Using UPET at the PET-MAD-S 1.6 level, the distance to the site's neighbours, substitution energy and change in volume per atom were computed for 14 barium-doped crystals, and the table below reports them.

```
crystal     crystal structure                                                              defect  mean distance to neighbours (Å)  substitution energy (eV)  change in volume (%)
Rb4Au7Sn2                R-3m                                          Ba-doped, cell of 26 atoms                           3.8540                      -0.8                  -0.7
La2Mg17                  R-3m                                          Ba-doped, cell of 38 atoms                           3.8472                       0.2                   2.3
CaLi2             cubic Laves                                          Ba-doped, cell of 24 atoms                           3.8010                       0.2                   3.1
Cs2SeBr6                Fm-3m                                          Ba-doped, cell of 36 atoms                           3.6613                      -2.3                  -2.5
SrCd                CsCl type                                          Ba-doped, cell of 32 atoms                           3.5566                       0.0                   0.9
SrGa2                  P6/mmm                                          Ba-doped, cell of 24 atoms                           3.4890                       0.2                   1.7
LaIn3              Cu3Au type                                          Ba-doped, cell of 32 atoms                           3.4242                       1.2                   2.0
CaAl2Ni3               P6/mmm                                          Ba-doped, cell of 36 atoms                           3.2577                       1.2                   2.0
SrGe2               CdI2 type                                          Ba-doped, cell of 27 atoms                           3.1948                      -0.1                   1.2
LaP                 rock salt                                          Ba-doped, cell of 32 atoms                           3.1490                       1.6                   1.4
K4BrCl3                  R-3m  Ba-doped, +1% biaxial strain in the (0001) plane, cell of 32 atoms                           3.0894                      -0.6                   0.4
K3Nb3B2O12               P31m                                          Ba-doped, cell of 40 atoms                           3.0460                      -2.4                  -0.2
LaC2                   I4/mmm                                          Ba-doped, cell of 24 atoms                           2.9427                       1.2                   3.1
KBe2BO3F2                 R32                                          Ba-doped, cell of 36 atoms                           2.7088                      -1.3                   1.6
```

The 4 crystals that contain lanthanum have a mean change in volume per atom of 2.2 %, while the remaining crystals average 0.8 %. Comparing the columns shows that a higher substitution energy mostly accompanies a larger change in volume per atom, even if the pattern has exceptions. Not every pair fits the tendency. The change in volume per atom of Ba-doped La2Mg17 (2.3 %) is larger than that of Ba-doped LaP (1.4 %), but the substitution energy of Ba-doped La2Mg17, 0.2 eV, is lower than the 1.6 eV found for Ba-doped LaP. The tendency is broken by Ba-doped CaLi2 and Ba-doped LaIn3 as well, since Ba-doped CaLi2 has the larger change in volume per atom (3.1 % against 2.0 %) while its substitution energy, 0.2 eV, is lower than the 1.2 eV of Ba-doped LaIn3.

The defect energies are for neutral defects, where atoms are exchanged with the pure elements.